### Computed density, mean nearest-neighbour distance and formation energy of crystals of space group R3m

Below are 21 crystals of space group R3m. Their density, mean nearest-neighbour distance and formation energy come from calculations with r2SCAN, run in the unnamed plane-wave code. Keep in mind that the mean atomic mass is fixed by the formula. It is not an outcome of the calculations.

| crystal | density (g/cm³) | mean nearest-neighbour distance (Å) | mean atomic mass (u) | formation energy (eV/atom) |
|---|---|---|---|---|
| ScAlMgO4 | 3.54 | 1.9266 | 22.9 | -3.382 |
| Hf4SeS7 | 5.99 | 2.5592 | 84.8 | -1.786 |
| ZrTaCN | 10.62 | 2.2327 | 74.5 | -1.267 |
| ZrAgS2 | 5.61 | 2.6402 | 65.8 | -1.162 |
| Ti2Ta5SiC6 | 11.13 | 2.2248 | 78.6 | -0.759 |
| Al3GaCd4As4S4 | 4.47 | 2.4038 | 64.3 | -0.731 |
| TiTaVC2 | 8.72 | 2.1107 | 60.8 | -0.726 |
| Al2AsP | 3.06 | 2.3947 | 40.0 | -0.683 |
| ZnSiN2 | 4.82 | 1.7735 | 30.4 | -0.635 |
| CdPb3Te2Se2 | 7.85 | 3.0657 | 143.4 | -0.562 |
| ZnHg4S5 | 6.92 | 2.4846 | 102.8 | -0.357 |
| VWPC | 9.55 | 2.1812 | 69.4 | -0.344 |
| CdNiTeSe | 6.11 | 2.4348 | 94.4 | -0.313 |
| GaAgBrN | 6.53 | 2.1676 | 67.9 | -0.271 |
| Mg2Pb2As3P | 5.23 | 2.6061 | 89.8 | -0.233 |
| HgGeSnO | 7.08 | 2.2563 | 102.0 | -0.201 |
| In4As2PN | 5.57 | 2.4433 | 81.8 | -0.144 |
| In5P3N2 | 5.38 | 2.3257 | 69.5 | -0.079 |
| B7Sb2As2P3 | 4.75 | 2.0358 | 40.1 | -0.031 |
| Cu4SeC4S3N4 | 3.15 | 1.4786 | 33.3 | 0.131 |
| SiGeSn2 | 4.99 | 2.5914 | 84.5 | 0.196 |

For most crystals here, the mean nearest-neighbour distance and the mean atomic mass change in the same direction. A larger mean nearest-neighbour distance usually comes with a higher mean atomic mass. Not every pair fits. Compare ZrAgS2 (mean nearest-neighbour distance 2.6402 Å, mean atomic mass 65.8 u) with HgGeSnO (mean nearest-neighbour distance 2.2563 Å, mean atomic mass 102.0 u). The mean nearest-neighbour distance is larger for ZrAgS2, and yet the mean atomic mass is lower.